**Computed formation energies of crystals that contain aluminium**

This table collects calculated formation energies for 12 crystals that contain aluminium. The calculations used PW91 and were carried out in SIESTA. Unlike the other columns, the mean atomic mass follows from the formula alone.

<table>
<tr><th>crystal</th><th>structure</th><th>mean atomic mass (u)</th><th>formation energy (eV/atom)</th></tr>
<tr><td>AlGaB2N4</td><td>P1</td><td>21.8</td><td>−1.02</td></tr>
<tr><td>YAl3N4</td><td>Cmmm</td><td>28.2</td><td>−1.39</td></tr>
<tr><td>AlGaO3</td><td>R3c</td><td>28.9</td><td>−2.45</td></tr>
<tr><td>YAl2InN4</td><td>Cmmm</td><td>39.2</td><td>−0.88</td></tr>
<tr><td>Al3NiCu</td><td>P3m1</td><td>40.6</td><td>−0.44</td></tr>
<tr><td>AlNi</td><td>CsCl type</td><td>42.8</td><td>−0.68</td></tr>
<tr><td>Al2InAsN2</td><td>P3m1</td><td>45.3</td><td>−0.45</td></tr>
<tr><td>HfAlC2</td><td>R-3m</td><td>57.4</td><td>−0.20</td></tr>
<tr><td>ScAlBi2O6</td><td>R3</td><td>58.6</td><td>−2.28</td></tr>
<tr><td>AlInAs2</td><td>P-6m2</td><td>72.9</td><td>−0.08</td></tr>
<tr><td>Y2Al3Cd3</td><td>P-6m2</td><td>74.5</td><td>0.03</td></tr>
<tr><td>AlInBi2</td><td>Amm2</td><td>139.9</td><td>0.09</td></tr>
</table>

- The largest and smallest values of formation energy are found for AlInBi2 (0.09 eV/atom) and AlGaO3 (−2.45 eV/atom) respectively.
- As a rule, the formation energy rises as the mean atomic mass rises, although individual crystals deviate.
- ScAlBi2O6 is an exception to this: its mean atomic mass is higher than that of Al3NiCu (58.6 u against 40.6 u), yet its formation energy is lower (−2.28 eV/atom against −0.44 eV/atom).